### Table of calculated lattice parameter a and density for crystals of space group R-3m that contain tellurium

Calculations with SIESTA 5.4.2 at the vdW-DF-C09 level yielded the lattice parameter a and density reported below for 10 crystals of space group R-3m that contain tellurium. The mean atomic mass given in the table follows from the composition alone and does not depend on the calculations.

| crystal | a (Å) | mean atomic mass (u) | density (g/cm³) |
|---|---|---|---|
| ZrTe2 | 3.9179 | 115.5 | 6.4 |
| NiSb2Te4 | 4.0830 | 116.1 | 7.0 |
| MgZnTe2 | 4.0908 | 86.2 | 5.8 |
| Ga2Te3 | 4.1146 | 104.4 | 6.5 |
| Sb2Te2Se | 4.2411 | 115.5 | 6.2 |
| In2Te3 | 4.3106 | 122.5 | 6.6 |
| Sb2Te3 | 4.3316 | 125.3 | 6.4 |
| GeBi2Te4 | 4.3542 | 143.0 | 7.4 |
| Sb10Te3 | 4.3587 | 123.1 | 6.5 |
| Bi2Te3 | 4.4196 | 160.2 | 7.7 |

The largest lattice parameter a in the table is found for Bi2Te3, at 4.4196 Å, and the smallest for ZrTe2, at 3.9179 Å. Across the table, the mean atomic mass generally follows the lattice parameter a: where the lattice parameter a is larger, the mean atomic mass is usually higher too.

For MgZnTe2 and ZrTe2 the tendency does not hold. With 4.0908 Å, the lattice parameter a of MgZnTe2 is larger than the 3.9179 Å of ZrTe2, yet its mean atomic mass, 86.2 u, is lower than 115.5 u. A similar lattice parameter a, 4.0830 Å for NiSb2Te4 and 4.0908 Å for MgZnTe2, does not imply a similar mean atomic mass: the values are 116.1 u and 86.2 u.